Point defects in crystals that contain tungsten: density of states near the Fermi level and defect formation energy

The table below lists the density of states near the Fermi level and defect formation energy of 16 point defects in crystals that contain tungsten, all calculated with PBEsol in GPAW 26.7.0.

| crystal | crystal structure | defect | DOS within 0.4 eV of the Fermi level (states/eV per atom) | defect formation energy (eV) |
|---|---|---|---|---|
| Ti2NbWO8 | Cmmm | O vacancy (next to 2 Ti and 1 W), cell of 23 atoms | 0.466 | 5.9 |
| WP | WC type | P interstitial, cell of 37 atoms | 0.410 | 5.4 |
| NbW2Se3S3 | – | W vacancy (site 2 of 2), sheet, cell of 26 atoms | 0.453 | 5.3 |
| Ta2NbWC4 | P3m1 | W vacancy, cell of 31 atoms | 0.268 | 4.0 |
| TaWMo2P4 | Amm2 | P vacancy (next to 3 Mo, 2 Ta and 1 W), cell of 23 atoms | 0.536 | 3.5 |
| WSi2 | I4/mmm | W vacancy, −0.5% biaxial strain in the (001) plane, cell of 26 atoms | 0.166 | 3.3 |
| Ti2Al12WMo | I4/mmm | Al-on-Ti antisite, cell of 32 atoms | 0.419 | 3.1 |
| W2MoSi6 | Fmmm | Si vacancy (next to 1 Mo, 5 Si and 4 W), cell of 26 atoms | 0.349 | 3.1 |
| CrWB8 | C2/m | B vacancy (site 3 of 4), cell of 29 atoms | 0.240 | 2.4 |
| Re2W | P-3m1 | W vacancy, cell of 23 atoms | 0.886 | 2.3 |
| Al5W | P6_322 | Al vacancy (site 2 of 3), cell of 35 atoms | 0.261 | 1.9 |
| W2Ge3 | I4/mmm | W vacancy, cell of 24 atoms | 0.551 | 1.3 |
| WSiGe | I4mm | Ge-on-Si antisite, cell of 27 atoms | 0.202 | 0.6 |
| W2MoN3 | P-6m2 | W-on-Mo antisite, cell of 24 atoms | 0.471 | 0.5 |
| TaW6Mo | R-3m | Mo-on-W antisite (next to 3 Mo, 1 Ta and 4 W), cell of 32 atoms | 0.406 | 0.0 |
| W2MoSi5Ge | Cm | Mo-on-W antisite (next to 3 Ge and 7 Si), cell of 27 atoms | 0.146 | −0.5 |

There is no clear link between the density of states near the Fermi level and the defect formation energy among these crystals. Two crystals can share nearly the same density of states near the Fermi level and still differ in defect formation energy: the O vacancy in Ti2NbWO8 has 0.466 states/eV per atom and 5.9 eV, while the W-on-Mo antisite in W2MoN3 has 0.471 states/eV per atom and 0.5 eV. The defect energies are for neutral defects, with atoms exchanged with the pure elements.